For 15 crystals of space group Imm2, the bulk modulus, static permittivity and shear modulus were calculated with PBEsol in VASP and are given in the table.

| crystal | bulk modulus (GPa) | static relative permittivity | shear modulus (GPa) |
|---|---|---|---|
| Si2N2O | 115 | 6.25 | 87 |
| ZnSiO3 | 214 | 12.64 | 95 |
| NaLi5S3 | 38 | 8.32 | 24 |
| SrSc2TiO6 | 132 | 22.11 | 51 |
| YScInN3 | 182 | 52.92 | 106 |
| Al4GaAs5 | 72 | 12.27 | 40 |
| GaB2N3 | 300 | 9.24 | 229 |
| ZrHfTiSiO8 | 225 | 88.32 | 103 |
| Al3AsP2 | 82 | 10.87 | 44 |
| Be4CdSe4S | 76 | 8.69 | 42 |
| Mg4H5F3 | 66 | 8.02 | 38 |
| CsRbO2 | 27 | 6.96 | 6 |
| Al2GaP3 | 86 | 11.23 | 48 |
| Al4GaP5 | 86 | 10.94 | 47 |
| ScGaInN3 | 153 | 12.44 | 54 |

A tendency is seen for the bulk modulus to be higher in crystals whose shear modulus is higher. An exception is Si2N2O: its shear modulus is higher than that of SrSc2TiO6 (87 GPa against 51 GPa), yet its bulk modulus is lower (115 GPa against 132 GPa). GaB2N3 has the highest bulk modulus of the table, 300 GPa, and CsRbO2 the lowest, 27 GPa. The mean bulk modulus is 188 GPa for the 4 crystals that contain nitrogen and 100 GPa for all others in the table.